The table gives the maximum atomic spin moment, density and lattice parameter a calculated for 8 crystals of space group I-42m. The calculations were performed with VASP at the r2SCAN level.

```
crystal,max. spin moment of an atom (μB),density (g/cm³),a (Å)
MnCu2SnSe4,4.35,5.40,5.764
MnCu2SnTe4,4.33,5.73,6.178
FeCu2SnSe4,3.34,5.58,5.724
CoCu2SnSe4,2.33,5.69,5.666
CoCu2PbSe4,2.23,6.31,5.776
SrCaRu2O6,1.43,5.99,5.561
RbV2SbO6,1.10,5.90,5.421
Cu3BiO4,0.34,8.21,5.439
```

A tendency for the maximum atomic spin moment to be smaller in crystals whose density is higher can be seen in the table. This tendency does not hold for CoCu2PbSe4 and RbV2SbO6. Although CoCu2PbSe4 has the higher density of the two (6.31 g/cm³ against 5.90 g/cm³), its maximum atomic spin moment, 2.23 μB, is larger than that of RbV2SbO6, 1.10 μB. Averaged over the 3 crystals that contain oxygen, the maximum atomic spin moment is 0.96 μB. For the rest of the table, the average is 3.32 μB.